**Minimum direct gaps of selected crystals that contain lead**

Calculation setup: r2SCAN, code VASP 6.6.1. The table gives minimum direct gaps for 17 crystals that contain lead. Before these calculations, all crystal structures were relaxed with rev-vdW-DF2. The average atomic mass column is taken from the chemical formula, not computed. Whether every crystal listed can be made is not something these calculations tell you. Some are known only as calculated structures.

| crystal | mean atomic mass (u) | minimum direct gap (eV) |
|---|---|---|
| BePbF4 (Pnma) | 48.7 | 5.77 |
| ZrTi2Pb3O9 (P4mm) | 63.5 | 2.38 |
| VInPb2O6 (Pmm2) | 67.6 | 1.51 |
| ZrSn2Pb3O9 (P4mm) | 72.9 | 3.11 |
| Pb3SO6 (P2_1/m) | 75.0 | 3.29 |
| ZrHf2Pb3O9 (P4mm) | 80.9 | 3.06 |
| TaPb2SbO6 (Pmm2) | 81.3 | 1.34 |
| Ge3Pb5O8 (Cm) | 86.4 | 0.86 |
| CdPbO2 (P4mm) | 87.9 | 1.14 |
| SnPbO2 (P4/nmm) | 89.5 | 1.94 |
| SnPbO2 (Pma2) | 89.5 | 2.19 |
| Sc4PbTe7 (P-3m1) | 106.7 | 1.13 |
| SnPbAsP (R3m) | 108.0 | 0.53 |
| PbS (Cmcm) | 119.6 | 1.44 |
| Pb8TeSe5S2 (Pm) | 140.3 | 0.52 |
| PbSe (rock salt) | 143.1 | 0.66 |
| PbBi2Te4 (R-3m) | 162.2 | 0.70 |

The minimum direct gap of BePbF4 is the largest in the set (5.77 eV), and that of Pb8TeSe5S2 is the smallest (0.52 eV). Sorting by mean atomic mass roughly reverses the order by minimum direct gap, with a higher mean atomic mass usually meaning a smaller minimum direct gap. The tendency breaks for PbS and Ge3Pb5O8. Although the mean atomic mass of PbS (119.6 u) is higher than that of Ge3Pb5O8 (86.4 u), the minimum direct gap of PbS (1.44 eV) is larger than that of Ge3Pb5O8 (0.86 eV). Another case of this kind concerns SnPbO2 (Pma2) and TaPb2SbO6. Of the two, SnPbO2 (Pma2) has the higher mean atomic mass, 89.5 u as opposed to 81.3 u, whereas its minimum direct gap is larger: 2.19 eV against 1.34 eV for TaPb2SbO6. For the 3 entries that contain tellurium, the average minimum direct gap comes to 0.78 eV, and for the remainder to 2.09 eV.